### Crystals of space group P2, with mean nearest-neighbour distance, formation energy and density

For each of 13 crystals of space group P2, mean nearest-neighbour distance, formation energy and density are given. These were obtained with PET-OMat-S, run in UPET 0.3.1.

\begin{tabular}{lrrr}
\hline
crystal & mean nearest-neighbour distance (Å) & formation energy (eV/atom) & density (g/cm³) \\
\hline
AuPdSn6Bi2 & 2.870 & -0.13 & 8.882 \\
CrMoBi4 & 2.820 & 0.43 & 10.156 \\
CrMoSb4 & 2.720 & 0.16 & 7.526 \\
Ti2Al5Ni & 2.711 & -0.24 & 3.890 \\
ZnAgAuGeTe4 & 2.702 & -0.18 & 6.339 \\
ZrTiSi2Ge2 & 2.627 & -0.48 & 5.729 \\
HfTiSi2Ge2 & 2.619 & -0.44 & 7.322 \\
Mn2Fe2Ni7Pt5 & 2.568 & -0.21 & 12.986 \\
ZrWSn2Se4S4 & 2.539 & -0.60 & 5.094 \\
TaVSi4 & 2.521 & -0.46 & 6.892 \\
HfMn3Fe3SiGe5 & 2.510 & -0.29 & 8.385 \\
NiPdTe2Se2 & 2.509 & -0.27 & 7.272 \\
TaCu2AgTe2S2 & 2.433 & -0.44 & 5.878 \\
\hline
\end{tabular}

CrMoBi4 has the highest formation energy in the table, at 0.43 eV/atom. ZrWSn2Se4S4 has the lowest, at -0.60 eV/atom. A higher formation energy mostly goes with a larger mean nearest-neighbour distance here. Against this trend, the mean nearest-neighbour distance of NiPdTe2Se2 (2.509 Å) is smaller than that of ZrTiSi2Ge2 (2.627 Å), even though the formation energy of NiPdTe2Se2 (-0.27 eV/atom) is higher than that of ZrTiSi2Ge2 (-0.48 eV/atom). Another exception is given by TaCu2AgTe2S2 and ZrWSn2Se4S4. The formation energy of TaCu2AgTe2S2 is higher, at -0.44 eV/atom against -0.60 eV/atom, but its mean nearest-neighbour distance of 2.433 Å is smaller than that of ZrWSn2Se4S4, which is 2.539 Å.